Crystals of three elements: minimum direct gap and mean nearest-neighbour distance

The table below lists the minimum direct gap and mean nearest-neighbour distance of 19 crystals of three elements, calculated with PBEsol in GPAW 26.7.0.

```
crystal,structure,minimum direct gap (eV),mean nearest-neighbour distance (Å)
LuAgSe2,P2_12_12_1,0.99,2.682
LuScF6,P-3m1,5.98,2.130
Na3LiS4,P-6m2,1.05,2.477
Cd5SeS4,Imm2,0.79,2.527
Hf3SnO8,Cmmm,2.09,2.182
SrZrN2,R-3m,0.69,2.349
BaTiO3,cubic perovskite,1.89,2.156
Cu2IBr,P3m1,0.55,2.474
Al2CO,P-6m2,1.75,1.998
Lu2Si2O7,Fd-3m,5.27,1.887
CaPbSe2,R-3m,1.25,2.978
AlGa3Sb4,P-4m2,0.34,2.650
ZnIn2Se4,Aem2,0.86,2.515
ZnIn2Te4,I-4,0.87,2.689
Pb3Te2Se,P3m1,0.84,2.955
NaCu3O2,R-3m,1.28,1.888
Pb2TeSe,R-3m,0.36,3.097
Sr4Sb2O,I4/mmm,1.04,2.828
MgSO4,Cmcm,5.77,1.573
```

Of all entries, Pb2TeSe has the largest mean nearest-neighbour distance (3.097 Å), while MgSO4 has the smallest (1.573 Å). In most cases, the crystal with the larger minimum direct gap has the smaller mean nearest-neighbour distance. Against the tendency, the mean nearest-neighbour distance of CaPbSe2 is larger than that of Cu2IBr (2.978 Å against 2.474 Å), even though CaPbSe2 has the larger minimum direct gap (1.25 eV against 0.55 eV). Likewise, Sr4Sb2O has a larger minimum direct gap than SrZrN2, at 1.04 eV compared with 0.69 eV, and still its mean nearest-neighbour distance is larger, with 2.828 Å for Sr4Sb2O against 2.349 Å for SrZrN2.